### Point defects in crystals that contain indium: distance to the site's neighbours and maximum gap near the Fermi level

The table lists the distance to the site's neighbours and maximum gap near the Fermi level of 10 point defects in crystals that contain indium. All values were calculated with r2SCAN in VASP.

```
crystal      crystal structure                      defect  mean distance to neighbours (Å)  max. gap near the Fermi level (eV)
InS                       Pnnm                    6.25% Pb                           2.7905                               0.692
In2AsP                      Cm   S-doped, cell of 24 atoms                           2.6664                               0.238
Al2In3As3P2                 Cm                     11.1% S                           2.5388                               1.180
InP                zinc blende  Ta-doped, cell of 32 atoms                           2.4499                               0.868
Sc3AlIn2N6                  Cm                     16.7% O                           2.3185                               1.648
Sc4InN5                   R-3m                     6.67% O                           2.3027                               1.007
In2O3                     R-3c                    12.5% Cd                           2.2805                               1.438
Sc2AlInN4                 Pmm2  Ga-doped, cell of 32 atoms                           2.2358                               1.703
AlInO3                     R32   N-doped, cell of 40 atoms                           2.0590                               1.388
Al3InB2N6                   P1                     16.7% O                           1.6365                               1.635
```

A trend links the two properties. When the distance to the site's neighbours is larger, the maximum gap near the Fermi level is usually smaller. An exception is Sc3AlIn2N6 with 16.7% O. Its distance to the site's neighbours of 2.3185 Å is larger than the 2.0590 Å of N-doped AlInO3. Its maximum gap near the Fermi level of 1.648 eV is larger than the 1.388 eV of N-doped AlInO3. For maximum gap near the Fermi level, Ga-doped Sc2AlInN4 stands at the top with 1.703 eV. S-doped In2AsP stands at the bottom with 0.238 eV. For the 5 crystals that contain aluminium, the maximum gap near the Fermi level averages 1.511 eV. The remaining crystals average 0.849 eV.